## Computed minimum optical phonon frequency and density of crystals that contain phosphorus

The minimum optical phonon frequency and density given here for 10 crystals that contain phosphorus were obtained by calculation, using PW91 as implemented in SIESTA.

```
crystal           min. optical phonon at Γ (cm⁻¹)  density (g/cm³)
GaIn2Sb2P (P3m1)                             35.6              5.1
Cd4PTe2Br (Pmm2)                             23.2              5.0
In2SbP (R3m)                                 41.5              5.0
In2AsP (R3m)                                 47.3              4.9
GaInSbP (R3m)                                48.9              4.9
AgP2 (P2_1/c)                                56.6              4.8
BaPI (Cc)                                    31.9              4.4
KHfPBr2 (P-6m2)                              54.0              4.3
GaInP2 (P-4m2)                               81.0              4.3
InBP2 (P-4m2)                               116.1              4.2
```

The highest density in the table belongs to GaIn2Sb2P, at 5.1 g/cm³. The lowest belongs to InBP2, at 4.2 g/cm³. Crystals with a higher density mostly have a lower minimum optical phonon frequency, though not in every case. Not every pair follows the trend. In2AsP, whose density is higher than that of BaPI (4.9 g/cm³ versus 4.4 g/cm³), has a minimum optical phonon frequency of 47.3 cm⁻¹, which is higher than the 31.9 cm⁻¹ found for BaPI. The mean density is 5.0 g/cm³ for the 3 crystals that contain antimony and 4.6 g/cm³ for all the others.